### Computed elastic constant C44, Young's modulus and elastic constant C33 of selected crystals that contain tungsten

Listed here are the elastic constant C44, Young's modulus and elastic constant C33 of 9 crystals that contain tungsten, as obtained from PBE+D3(BJ) calculations run in VASP. Unlike the other columns, the mean atomic mass is taken from the formula, not from the calculations.

| crystal | structure | C44 (GPa) | mean atomic mass (u) | Young's modulus (GPa) | C33 (GPa) |
|---|---|---|---|---|---|
| WMoS4 | P-6m2 | 21.50 | 68.01 | 115 | 66 |
| WSeS | R3m | 23.98 | 98.29 | 113 | 63 |
| W2Mo2TeS7 | P3m1 | 21.87 | 75.97 | 112 | 68 |
| WMoSe4 | P-6m2 | 23.39 | 99.28 | 104 | 67 |
| WTeS | R3m | 22.41 | 114.50 | 104 | 70 |
| WMoTe4 | P-6m2 | 30.64 | 131.70 | 95 | 69 |
| ReWTeSe3 | P3m1 | 22.40 | 122.43 | 93 | 67 |
| TaWSe3S | P3m1 | 15.62 | 105.63 | 89 | 70 |
| TaNbW2Se8 | P-6m2 | 16.29 | 106.11 | 88 | 71 |

There is a tendency for the elastic constant C33 to be lower when the Young's modulus is higher. One exception is WTeS. Its Young's modulus is higher than that of ReWTeSe3 (104 GPa against 93 GPa), and still its elastic constant C33, at 70 GPa, is higher than that of ReWTeSe3, at 67 GPa.